Using the unnamed code with HSE06, we calculated the minimum direct gap and density of 7 crystals of three elements. The table summarizes the values.

```
crystal	minimum direct gap (eV)	density (g/cm³)
Ca5SeS4 (C2/m)	3.7	2.9
GaAlSb2 (I-42d)	1.5	4.8
Ag2SO3 (P2_1/c)	3.8	5.3
BaTiO3 (Amm2)	4.4	6.0
CdSiO3 (R-3)	4.3	6.1
Ba2ZrO4 (I4/mmm)	4.8	6.1
LaTaO4 (Pbca)	4.1	7.7
```

In most cases, a larger minimum direct gap goes together with a higher density. One exception: BaTiO3 has a larger minimum direct gap than LaTaO4 (4.4 eV against 4.1 eV), while the density of BaTiO3 is lower (6.0 g/cm³ against 7.7 g/cm³). Of the crystals in the table, Ba2ZrO4 has the largest minimum direct gap, at 4.8 eV, and GaAlSb2 has the smallest, at 1.5 eV.